The table lists the effective electron mass, effective hole mass and band gap of 6 crystals of space group I-42m, calculated with AM05 in VASP. The structures were relaxed beforehand with r2SCAN. Mean atomic masses are taken from the formulas, not from the calculations.

<table>
<tr><th>crystal</th><th>electron mass (mₑ)</th><th>hole mass (mₑ)</th><th>band gap (eV)</th><th>mean atomic mass (u)</th></tr>
<tr><td>SrHfAl2O6</td><td>1.2</td><td>1.0</td><td>3.2</td><td>41.6</td></tr>
<tr><td>SrZrAl2O6</td><td>1.3</td><td>1.0</td><td>2.8</td><td>32.9</td></tr>
<tr><td>SrTiAl2O6</td><td>1.3</td><td>1.0</td><td>1.4</td><td>28.5</td></tr>
<tr><td>BeAl2SiAs4</td><td>0.3</td><td>0.2</td><td>1.1</td><td>48.8</td></tr>
<tr><td>SrAl2SnO6</td><td>0.3</td><td>1.2</td><td>1.0</td><td>35.6</td></tr>
<tr><td>MgAg2SnS4</td><td>0.1</td><td>0.4</td><td>0.6</td><td>60.9</td></tr>
</table>

SrHfAl2O6 has the largest band gap, 3.2 eV, and MgAg2SnS4 the smallest, 0.6 eV. As a rule, where the effective electron mass is larger, the band gap is larger too. SrTiAl2O6 and SrHfAl2O6 run against this: SrTiAl2O6 has the larger effective electron mass (1.3 mₑ against 1.2 mₑ), yet its band gap is smaller (1.4 eV against 3.2 eV). The series SrTiAl2O6 1.4 eV, SrZrAl2O6 2.8 eV, SrHfAl2O6 3.2 eV replaces one element by the next in its group, and each step raises the band gap.